For 8 crystals with the cubic perovskite structure the density and lattice parameter a were computed with PBEsol, using VASP, and the results are listed below.

\begin{tabular}{lrr}
\hline
crystal & density (g/cm³) & a (Å) \\
\hline
LaLuO3 & 8.12 & 4.199 \\
LaCoO3 & 7.58 & 3.777 \\
BaHfS3 & 5.67 & 4.940 \\
TiPbS3 & 5.61 & 4.703 \\
BaZrS3 & 4.37 & 4.977 \\
CsSnBr3 & 4.28 & 5.753 \\
MgHfO3 & 6.34 & 4.035 \\
BaTiS3 & 4.32 & 4.766 \\
\hline
\end{tabular}

LaLuO3 has the highest density, at 8.12 g/cm³, while CsSnBr3 has the lowest, at 4.28 g/cm³. If you compare lattice parameters a and densities, the crystals with the larger lattice parameters a mostly have the lower densities. An example that does not fit is LaLuO3 against LaCoO3: 4.199 Å against 3.777 Å in lattice parameter a, but 8.12 g/cm³ against 7.58 g/cm³ in density, so the density of LaLuO3 is higher. Going down the group in the series BaTiS3 4.32 g/cm³, BaZrS3 4.37 g/cm³, BaHfS3 5.67 g/cm³, the density rises at every step.